# Computed values of change in volume per atom, distance to the site's neighbours and gap between filled and empty levels for point defects in crystals that contain oxygen

Calculations with PBEsol, run in the unnamed plane-wave code, provide the change in volume per atom, distance to the site's neighbours and gap between filled and empty levels of the 8 point defects in crystals that contain oxygen listed below.

```
crystal   crystal structure                                                               defect  change in volume (%)  mean distance to neighbours (Å)  gap between filled and empty levels (eV)
KNbO3                  Amm2                                           Cl-doped, cell of 40 atoms                 2.896                             2.48                                      0.00
Ta2O5                  Cmmm  Ge-doped, +0.8% biaxial strain in the (001) plane, cell of 42 atoms                −0.647                             1.95                                      0.00
BaTiO3                 Pmm2                        25% Nb, −1% biaxial strain in the (100) plane                 1.093                             1.99                                      0.00
Ca2VO3                 C2/m                                           Ti-doped, cell of 48 atoms                 0.102                             2.17                                      0.10
GaCuO2               Pna2_1                                           Al-doped, cell of 32 atoms                −0.674                             1.78                                      0.22
HfO2               P4_2/nmc                                                              12.5% W                −1.532                             2.00                                      0.84
In2Ge2O7               C2/m                                                             16.7% Si                −1.890                             1.64                                      2.17
Hf3N2O3                Cmcm                                           Ti-doped, cell of 32 atoms                −1.541                             2.03                                      2.47
```

As a rule, those crystals whose change in volume per atom is larger have a gap between filled and empty levels that is smaller. An exception is Ti-doped Ca2VO3 compared with Ge-doped Ta2O5. Its change in volume per atom is larger: 0.102 % versus −0.647 %. Its gap between filled and empty levels is larger: 0.10 eV versus 0.00 eV. A similar change in volume per atom does not imply a similar gap between filled and empty levels: HfO2 with 12.5% W and Ti-doped Hf3N2O3 have changes in volume per atom of −1.532 % and −1.541 % but gaps between filled and empty levels of 0.84 eV and 2.47 eV.